For 14 sheets that contain selenium, the layer spacing, mean nearest-neighbour distance, interlayer binding energy and minimum direct gap were calculated in GPAW with PBE+D3(BJ), and the table collects the results.

| crystal | form | layer spacing (Å) | mean nearest-neighbour distance (Å) | binding energy of the two layers (J/m²) | minimum direct gap (eV) |
|---|---|---|---|---|---|
| PtSe2 | turned 180°, Se over a deeper Se | 5.3016 | 2.5176 | 0.516 | 1.06 |
| MoTeSe | parallel, Se over Te | 7.2862 | 2.5952 | 0.365 | 0.83 |
| Al2SeS | parallel, Se over Al | 8.0241 | 2.3852 | 0.272 | 2.55 |
| SnSe2 | turned 180°, Se over Se | 6.9296 | 2.7224 | 0.198 | 0.98 |
| HfSeS | turned 180°, S over S | 6.0404 | 2.5867 | 0.363 | 1.55 |
| SnSeS | turned 180°, S over S | 5.9884 | 2.6385 | 0.317 | 1.09 |
| ZrSeS | turned 180°, S over S | 5.9866 | 2.5981 | 0.376 | 1.20 |
| In2SeS | parallel, S over Se | 8.9495 | 2.5928 | 0.184 | 1.38 |
| MoSe2 | parallel, Se over Mo | 6.3545 | 2.5274 | 0.536 | 1.47 |
| Al2TeSe | parallel, Se over Al | 8.3244 | 2.5497 | 0.279 | 1.79 |
| Bi2TeSe2 | turned 180°, Se over Te | 9.8791 | 2.9402 | 0.383 | 0.78 |
| InSe | parallel, Se over In | 8.3260 | 2.6558 | 0.300 | 1.15 |
| Bi2Se3 | parallel, Se over Se | 10.5351 | 2.8982 | 0.221 | 0.76 |
| HfSe2 | parallel, Se over Hf | 6.2763 | 2.6730 | 0.361 | 1.41 |

At the top of the range in mean nearest-neighbour distance stood Bi2TeSe2 with 2.9402 Å, and at the bottom Al2SeS with 2.3852 Å. A larger mean nearest-neighbour distance tended to go with a smaller minimum direct gap. A counterexample was HfSe2 compared with PtSe2. Its mean nearest-neighbour distance of 2.6730 Å exceeded the 2.5176 Å of PtSe2, but its minimum direct gap of 1.41 eV was larger than the 1.06 eV of PtSe2. Although MoTeSe and HfSeS were nearly equal in mean nearest-neighbour distance (2.5952 Å, 2.5867 Å), the minimum direct gap was 0.83 eV for MoTeSe and 1.55 eV for HfSeS.